We start from a table of 11 films with (11-20) faces that contain phosphorus. For each one it gives the minimum direct gap and electron affinity, as calculated with HSE06 in VASP. The crystal structures used here had been relaxed beforehand with LDA.

```
crystal            crystal structure                    film  minimum direct gap (eV)  electron affinity (eV)
AlInAsP(11-20)                   R3m                   4.0 Å                     2.79                   3.398
Ga4SbAsP2(11-20)                   –  8 Å, As at the surface                     1.86                   3.811
In3AsP2(11-20)                  P3m1                   6.3 Å                     1.42                   4.425
Ga4BiSbP2(11-20)                   –  8 Å, Bi at the surface                     1.82                   3.506
AlB3As2P2(11-20)                 R3m                   8.5 Å                     1.63                   4.435
Al2PN(11-20)                    P3m1                   6.9 Å                     2.48                   3.264
AlGaPN(11-20)                   P3m1                   8.6 Å                     2.08                   3.227
AlGa4As3P2(11-20)                R3m                   7.8 Å                     2.24                   3.870
Al3GaAsP3(11-20)                 R3m                   3.9 Å                     2.99                   3.507
GaInAsP(11-20)                   R3m                   6.1 Å                     1.14                   4.572
Ga3SbP2(11-20)                  P3m1                   7.9 Å                     1.92                   3.859
```

Crystals with a larger minimum direct gap mostly have a smaller electron affinity. Not every pair follows this. Although AlGa4As3P2(11-20) has a larger minimum direct gap than Ga4BiSbP2(11-20) (2.24 eV against 1.82 eV), its electron affinity is larger (3.870 eV against 3.506 eV). Another exception is found when we compare Al3GaAsP3(11-20) with AlGaPN(11-20). The minimum direct gap of Al3GaAsP3(11-20) is larger, 2.99 eV against 2.08 eV, but its electron affinity is larger: 3.507 eV for Al3GaAsP3(11-20) and 3.227 eV for AlGaPN(11-20).